Net spin moments per atom in a set of crystals that contain iridium

For 10 crystals that contain iridium, the net spin moments per atom were obtained from RPBE calculations carried out with SIESTA, and the results are collected in the following table. The underlying structures are those obtained from an earlier relaxation with PBEsol. Unlike the other columns, the mean atomic mass is determined by the formula alone and was not calculated.

| crystal | net moment per atom (μB) | mean atomic mass (u) |
|---|---|---|
| Co3PdIr (P2/m) | 1.20 | 95.09 |
| CoIr (C2/m) | 0.58 | 125.58 |
| Co6PdIr3 (Pm) | 1.15 | 103.67 |
| Co3Ir2 (R-3m) | 1.08 | 112.25 |
| Co6Pd3Ir (Pm) | 1.20 | 86.51 |
| MnIr3 (P6_3/mmc) | 0.45 | 157.90 |
| FeIr3Sn4 (R3) | 0.19 | 138.42 |
| Ba3Mn2IrO9 (R3m) | 0.06 | 57.21 |
| MnAl4NiIr2 (Cmmm) | 0.14 | 75.75 |
| Co2RhIr (R-3m) | 0.97 | 103.25 |

In these data the mean atomic mass shows no consistent dependence on the net spin moment per atom. For the 6 crystals that contain cobalt, the net spin moment per atom averages 1.03 μB. The other crystals have a mean value of 0.21 μB.